Computed band gaps for crystals that contain gallium

The table below lists the band gaps of 8 crystals that contain gallium, calculated with LDA in Elk 10.4.9. The structures themselves were relaxed with r2SCAN, not with the method used for the values. Unlike the other columns, the mean atomic mass comes from the chemical formula, not from the calculations.

```json
[
  {"crystal": "Ga3As2N", "structure": "I-4m2", "band gap (eV)": 0.000, "mean atomic mass (u)": 62.2},
  {"crystal": "Ga3Sb2P", "structure": "Imm2", "band gap (eV)": 0.000, "mean atomic mass (u)": 80.6},
  {"crystal": "GaBN2", "structure": "P-4m2", "band gap (eV)": 3.060, "mean atomic mass (u)": 27.1},
  {"crystal": "Ga2AsP", "structure": "P3m1", "band gap (eV)": 0.675, "mean atomic mass (u)": 61.3},
  {"crystal": "GaIr3", "structure": "Cu3Au type", "band gap (eV)": 0.000, "mean atomic mass (u)": 161.6},
  {"crystal": "Sc3GaO", "structure": "Pm-3m", "band gap (eV)": 0.000, "mean atomic mass (u)": 44.1},
  {"crystal": "GaAlN2", "structure": "P3m1", "band gap (eV)": 2.898, "mean atomic mass (u)": 31.2},
  {"crystal": "GaBAs2", "structure": "P-4m2", "band gap (eV)": 0.395, "mean atomic mass (u)": 57.6}
]
```

The 3 crystals that contain nitrogen have a mean band gap of 1.986 eV, the others one of 0.214 eV. As a rule, the higher the mean atomic mass, the smaller the band gap, though not without exceptions. Not every pair follows this. For Ga2AsP and Sc3GaO the mean atomic mass is 61.3 u and 44.1 u, and the band gap is 0.675 eV and 0.000 eV, so Ga2AsP has the higher mean atomic mass but the larger band gap.